This section treats 12 crystals that contain gallium. The table gives their density and formation energy, each computed with AM05 in VASP.

| crystal | density (g/cm³) | formation energy (eV/atom) |
|---|---|---|
| Al3GaRu2 (C2) | 7.143 | -0.62 |
| GaBP2 (P-4m2) | 3.824 | -0.20 |
| GaInSe2 (Pmn2_1) | 5.779 | -0.45 |
| Ga4Pb (P4/nbm) | 7.554 | 0.07 |
| ZnGa4 (P4/nbm) | 6.480 | 0.04 |
| GaPt7 (Fm-3m) | 20.157 | -0.23 |
| Sc3Al3Ga2Ir (P-62m) | 5.848 | -0.79 |
| Al3GaFe2 (C2) | 5.797 | -0.33 |
| ThGa2Ru2 (I4/mmm) | 10.722 | -0.47 |
| AlGa4P5 (I-4m2) | 3.782 | -0.43 |
| Be4GaRe (F-43m) | 8.274 | -0.06 |
| Sc3Al3Ga2Pt (P-62m) | 5.855 | -0.85 |

- The formation energy spans a range from -0.85 eV/atom for Sc3Al3Ga2Pt to 0.07 eV/atom for Ga4Pb.
- The formation energy does not follow the density in any evident way here.
- Consider GaInSe2 and Sc3Al3Ga2Pt. Their density nearly coincides at 5.779 g/cm³ and 5.855 g/cm³, while the formation energy takes the distinct values -0.45 eV/atom and -0.85 eV/atom.
- For the 5 crystals that contain aluminium, the formation energy averages -0.60 eV/atom. The remaining crystals average -0.19 eV/atom.